Mean nearest-neighbour distance and band gap of crystals that contain oxygen

Using VASP 6.6.1 with rev-vdW-DF2, the mean nearest-neighbour distance and band gap were calculated for 6 crystals that contain oxygen. The table shows the results.

| crystal | mean nearest-neighbour distance (Å) | band gap (eV) |
|---|---|---|
| HO (P4_12_12) | 1.01 | 4.045 |
| VPb3PO8 (R3m) | 1.82 | 3.089 |
| GeSnO2 (Imma) | 2.12 | 0.623 |
| NiPt3O8 (P-3m1) | 1.97 | 0.587 |
| Mg2CdGeO4 (P4mm) | 2.07 | 0.397 |
| Cr2SBr2O (Pmm2) | 2.28 | 0.202 |

The band gap ranges from 0.202 eV for Cr2SBr2O to 4.045 eV for HO. In most cases, a crystal with a larger mean nearest-neighbour distance has a smaller band gap. The tendency does not hold for GeSnO2 and NiPt3O8: GeSnO2 has the larger mean nearest-neighbour distance, 2.12 Å against 1.97 Å, but a larger band gap, 0.623 eV against 0.587 eV.